**Computed maximum atomic spin moments for crystals of four elements**

For 9 crystals of four elements, the maximum atomic spin moments come from calculations with r2SCAN+rVV10 in VASP. The table collects them. The crystal structures were relaxed beforehand with another method, PBE+D3(BJ). The calculations do not give the mean atomic mass. It is derived from the formula of each crystal.

```
crystal,structure,mean atomic mass (u),max. spin moment of an atom (μB)
Ca2FeClO3,P4/nmm,31.35,3.90
VAgP2Se6,C2,69.46,1.94
V3ReSe4S4,P-6m2,65.26,1.04
VMo3Se3S5,P3m1,61.33,0.97
VBiAs2Cl2,P-6m2,80.11,0.90
Co3Ni2Si3Ge2,Cmmm,52.37,0.86
Re2TeSe2S,P3m1,115.00,0.79
ReMoSe2S2,P-6m2,84.04,0.72
CuH2SO5,P-1,19.74,0.71
```

The maximum atomic spin moment ranges from 0.71 μB for CuH2SO5 to 3.90 μB for Ca2FeClO3. No clear link between the mean atomic mass and the maximum atomic spin moment appears in these results. The 5 crystals that contain sulfur have a mean maximum atomic spin moment of 0.85 μB. The others have a mean of 1.90 μB.